**Computed mean nearest-neighbour distance and minimum optical phonon frequency for a set of crystals of three elements**

For 14 crystals of three elements, the table reports mean nearest-neighbour distance and minimum optical phonon frequency as obtained from calculations with LDA. These calculations were carried out in CP2K. The mean atomic mass is not a calculated result. It follows directly from the chemical formula.

| crystal | mean nearest-neighbour distance (Å) | mean atomic mass (u) | min. optical phonon at Γ (cm⁻¹) |
|---|---|---|---|
| Si5Ge4C (Imm2) | 2.18 | 44.3 | 75 |
| Al4As3P (P3m1) | 2.40 | 45.5 | 60 |
| SiSeS (P2/m) | 2.35 | 46.4 | 127 |
| AlBAs2 (R3m) | 2.16 | 46.9 | 89 |
| Zn2PBr (R3m) | 2.33 | 60.4 | 49 |
| GeSnS2 (Pm) | 2.46 | 63.9 | 38 |
| GaIn3S4 (I-42m) | 2.53 | 67.8 | -50 |
| Ga2TeS (P4/mmm) | 2.75 | 74.8 | -134 |
| ZnGeTe2 (R-3m) | 2.85 | 98.3 | 44 |
| In2SbAs (R3m) | 2.67 | 106.6 | 36 |
| GaInTe2 (P-6m2) | 2.66 | 109.9 | 13 |
| AgSbI4 (P3m1) | 3.02 | 122.9 | 21 |
| AlInBi2 (R3m) | 2.75 | 139.9 | 29 |
| Tl3I2Br (P4/mmm) | 3.46 | 157.8 | 17 |

Crystals with a higher minimum optical phonon frequency tend to have a lower mean atomic mass. A counterexample is found in AlInBi2 and Ga2TeS. With 29 cm⁻¹ against -134 cm⁻¹, AlInBi2 has the higher minimum optical phonon frequency. With 139.9 u against 74.8 u, its mean atomic mass is still higher than that of Ga2TeS. The table lists imaginary phonon frequencies as negative numbers. Any such value indicates that the structure is not stable as it stands.